# Calculated outward shift of the neighbours, maximum shift of a host atom and defect formation energy of point defects in crystals that contain arsenic

This table holds the outward shift of the neighbours, maximum shift of a host atom and defect formation energy for 15 point defects in crystals that contain arsenic. None of it is measured: the numbers were computed with PBEsol, using the unnamed plane-wave code.

\begin{tabular}{lrrrrr}
\hline
crystal & crystal structure & defect & mean outward shift of neighbours (Å) & max. shift of a host atom (Å) & defect formation energy (eV) \\
\hline
Al6Sb3As2P & Pm & As vacancy (site 1 of 2), cell of 47 atoms & -0.2 & 0.971 & 3.44 \\
AlGaIn4As6 & Cm & In vacancy (site 2 of 2), cell of 35 atoms & -0.3 & 0.453 & 3.34 \\
Ga4SbAsP2 & I-4 & As vacancy, cell of 39 atoms & -0.2 & 0.749 & 3.24 \\
BaMn2As2 & I4/mmm & Ba vacancy, cell of 24 atoms & 0.0 & 0.173 & 3.19 \\
CuAsS & Pnma & Cu-on-S antisite, cell of 24 atoms & 0.1 & 0.302 & 2.72 \\
Ga2InAs3 & Cm & In vacancy, +0.8\% biaxial strain in the (10-10) plane, cell of 23 atoms & -0.3 & 0.416 & 2.68 \\
In6As5P & P3m1 & As vacancy (site 2 of 5), cell of 35 atoms & -0.3 & 0.462 & 2.45 \\
In2AsP & P-4m2 & In-on-P antisite, cell of 32 atoms & 0.2 & 0.271 & 2.22 \\
Ni2SbAs & P-6m2 & Sb vacancy, cell of 31 atoms & 0.0 & 0.087 & 2.13 \\
Nb2W2AsP3 & Fmm2 & W vacancy, cell of 23 atoms & 0.0 & 0.173 & 1.59 \\
Al4Ga3AsP6 & R3m & Ga-on-Al antisite (site 3 of 4), cell of 56 atoms & 0.0 & 0.006 & 0.35 \\
In7As5P2 & R3m & As-on-P antisite (site 2 of 2), cell of 42 atoms & 0.1 & 0.065 & -0.01 \\
In4SbAs2P & Cmmm & Sb vacancy, cell of 31 atoms & 0.0 & 0.115 & -0.17 \\
Ga2SbAs & R3m & As-on-Sb antisite (site 1 of 2), cell of 32 atoms & -0.1 & 0.121 & -0.39 \\
AlInBAs3 & Imm2 & Al-on-In antisite, cell of 30 atoms & -0.1 & 0.158 & -0.74 \\
\hline
\end{tabular}

The defect formation energy ranges from -0.74 eV for the Al-on-In antisite in AlInBAs3 up to 3.44 eV for the As vacancy in Al6Sb3As2P. Crystals with a higher defect formation energy tend to have a larger maximum shift of a host atom as well, though this is a tendency and not a strict rule. An exception to watch for is the Ga-on-Al antisite in Al4Ga3AsP6. Its defect formation energy of 0.35 eV is above the -0.74 eV of the Al-on-In antisite in AlInBAs3, and still its maximum shift of a host atom (0.006 Å) is smaller than that of the Al-on-In antisite in AlInBAs3 (0.158 Å). The defect energies refer to neutral defects, with atoms exchanged with the pure elements.